## Summary of minimum direct gaps for crystals of four elements

For 19 crystals of four elements, the minimum direct gaps were calculated in GPAW 26.7.0 with GLLB-SC, and the table collects the results. All structures had first been relaxed with PBEsol. The mean atomic mass needed no calculation beyond the formula.

```
crystal      structure  minimum direct gap (eV)  mean atomic mass (u)
Al2GaBN4          P3m1                     5.30                    24
MgCdHF3           Cmcm                     7.43                    32
AgCNO              R3m                     3.74                    37
YAl2InN4          Pmmm                     2.76                    39
LiTi2BiO6           R3                     4.45                    41
BaSrTi2O6           Cm                     4.41                    42
NaInI2O6            Pc                     2.03                    49
Cs2CdS2O6         R-3m                     5.98                    49
AlGa3AsP3           Cm                     2.54                    50
CdCu2SnO4         C2/m                     1.59                    53
Ba2Zr6BCl17       I4/m                     2.01                    55
MgTiBi2O6          R-3                     4.41                    59
Cs2NaYCl6        Fm-3m                     8.76                    59
MgCd2SeS2        I-4m2                     2.79                    65
ZnBeTeSe           R3m                     2.36                    70
Li2HfPbSe4        Pmm2                     1.24                    89
TaGaPb2N4         P4mm                     1.48                    90
ZnCdTeSe          Pmm2                     1.37                    96
Cs2Tl2I3Cl3        R3m                     1.50                   116
```

The minimum direct gap ranged from 1.24 eV for Li2HfPbSe4 to 8.76 eV for Cs2NaYCl6. Where the minimum direct gap was larger, the mean atomic mass was usually lower. This did not hold for Cs2NaYCl6 and YAl2InN4. Cs2NaYCl6 had a larger minimum direct gap (8.76 eV, against 2.76 eV for YAl2InN4), and yet its mean atomic mass was higher: 59 u against 39 u.